Calculations with PBEsol in GPAW were carried out for 8 crystals that contain nitrogen, and the resulting density of states near the Fermi level, mean nearest-neighbour distance and formation energy are tabulated below. The column of mean atomic masses was derived from the formulas, not from the calculations.

\begin{tabular}{lrrrrr}
\hline
crystal & structure & DOS within 0.2 eV of the Fermi level (states/eV per atom) & mean nearest-neighbour distance (Å) & formation energy (eV/atom) & mean atomic mass (u) \\
\hline
HfV2N3 & P-3m1 & 0.711 & 2.1016 & -1.314 & 53.73 \\
HgSnN2 & P3m1 & 0.254 & 2.1020 & 0.598 & 86.83 \\
NbMo2N3 & P-3m1 & 0.582 & 2.1456 & -0.559 & 54.47 \\
GaInAsN & R3m & 0.105 & 2.1498 & -0.083 & 68.37 \\
TaMoCN & P3m1 & 0.266 & 2.1843 & -0.545 & 75.73 \\
HfTa2NbN4 & P2/m & 0.382 & 2.1929 & -1.312 & 86.17 \\
ZrMoN2 & P-3m1 & 0.314 & 2.2044 & -1.031 & 53.80 \\
ZrHfN2 & P4/mmm & 0.307 & 2.2611 & -1.927 & 74.43 \\
\hline
\end{tabular}

The density of states near the Fermi level ranges from 0.105 states/eV per atom for GaInAsN to 0.711 states/eV per atom for HfV2N3. If the crystals are compared pairwise, the one with the higher formation energy mostly has the lower density of states near the Fermi level. The trend does not hold for NbMo2N3 and ZrHfN2: although NbMo2N3 has the higher formation energy of the two (−0.559 eV/atom against −1.927 eV/atom), its density of states near the Fermi level of 0.582 states/eV per atom is higher than the 0.307 states/eV per atom of ZrHfN2. A similar formation energy does not guarantee a similar density of states near the Fermi level. For HfV2N3 and HfTa2NbN4, the formation energy is −1.314 eV/atom and −1.312 eV/atom, but the density of states near the Fermi level is 0.711 states/eV per atom and 0.382 states/eV per atom.